### The bulk modulus and mean nearest-neighbour distance of crystals that contain hafnium

For 16 crystals that contain hafnium, the bulk modulus and mean nearest-neighbour distance were calculated with GFN1-xTB, using tblite. The results are collected in the table that follows. The mean atomic mass is included for reference. It depends only on the formula and not on any calculation.

```
crystal,structure,bulk modulus (GPa),mean atomic mass (u),mean nearest-neighbour distance (Å)
HfSi5C6,Pm,180.7,32.6,1.937
HfSi4C5,P3m1,170.6,35.1,1.952
HfSi4C5,R3m,170.7,35.1,1.952
HfTaSi8C10,Cm,180.8,35.2,1.941
HfSi3C4,Amm2,167.3,38.8,1.953
HfTi7N8,P2/m,226.3,39.1,2.070
HfTi6C7,R-3m,249.7,39.3,2.140
HfTi5C3N3,Pm,229.7,41.3,2.083
HfTi5N6,P2/m,224.0,41.8,2.056
HfTi3C4,C2/m,227.0,46.3,2.110
HfTi3C3N,R3m,230.8,46.5,2.118
HfTi3C2N2,Pmmm,215.8,46.8,2.105
HfTi3CN3,P4mm,225.6,47.0,2.057
HfV3C4,C2/m,209.3,47.4,2.041
HfV3C4,Pm-3m,228.4,47.4,2.125
HfTiV2C2N2,P4/mmm,230.5,47.5,1.950
```

As a rule, though not without exceptions, the mean nearest-neighbour distance rises with the bulk modulus. The trend fails for HfTiV2C2N2 against HfTi3C2N2: HfTiV2C2N2 leads in bulk modulus (230.5 GPa against 215.8 GPa), but its mean nearest-neighbour distance is smaller (1.950 Å against 2.105 Å).